Mean nearest-neighbour distance, surface energy and ionisation energy of films that contain cadmium

These are calculated values, not measured ones: mean nearest-neighbour distance, surface energy and ionisation energy for 6 films that contain cadmium, computed with LDA using CP2K.

\begin{tabular}{lrrrrr}
\hline
crystal & crystal structure & film & mean nearest-neighbour distance (Å) & surface energy (J/m²) & ionisation energy (eV) \\
\hline
Cd2TeSe(11-20) & R3m & 8.9 Å & 2.628 & 0.3 & 5.561 \\
Cd2HgTe2S(010) & Imm2 & 6.7 Å & 2.630 & 0.3 & 5.247 \\
ZnCdSe2(010) & Pmc2\_1 & 21.6 Å & 2.466 & 0.4 & 5.597 \\
CdZnS2(11-20) & P3m1 & 7.9 Å & 2.312 & 0.5 & 6.194 \\
CdGeAs2(110) & I-42d & 8.4 Å & 2.438 & 0.7 & 5.027 \\
MgZn2CdO4(010) & Amm2 & 7.9 Å & 1.902 & 2.7 & 5.844 \\
\hline
\end{tabular}

There is a tendency for the mean nearest-neighbour distance to be smaller where the surface energy is higher. An exception to this is CdGeAs2(110) compared with CdZnS2(11-20). Its surface energy is higher (0.7 J/m² against 0.5 J/m²), and still its mean nearest-neighbour distance (2.438 Å) is larger than that of CdZnS2(11-20) (2.312 Å).